**Minimum direct gaps of crystals that contain oxygen**

For 10 crystals that contain oxygen, the minimum direct gaps were calculated with HSE06, using VASP 6.6.1. The results are given in the following table. Before these calculations, the structures were relaxed with PBE, which is not the method used here. The mean atomic mass in the table is not a result of the calculations. It follows directly from the chemical formula.

```
crystal	structure	minimum direct gap (eV)	mean atomic mass (u)
SiO2	P4_12_12	7.312	20.0
Na2O	Pn-3m	1.768	20.7
LiCoO2	R-3m	4.080	24.5
Mg3ZnO4	P4/mmm	4.987	25.3
TiGe3O8	Pmmm	2.833	32.8
Na2TiWO6	R3	3.458	37.4
LaAlO3	R-3c	5.610	42.8
BiVO4	I4_1/a	3.346	54.0
SrWO4	I4_1/a	5.857	55.9
HfPbO3	P4mm	3.751	86.7
```

The values of the mean atomic mass and of the minimum direct gap appear unrelated in this table. The largest minimum direct gap in the table is that of SiO2, at 7.312 eV, and the smallest is that of Na2O, at 1.768 eV.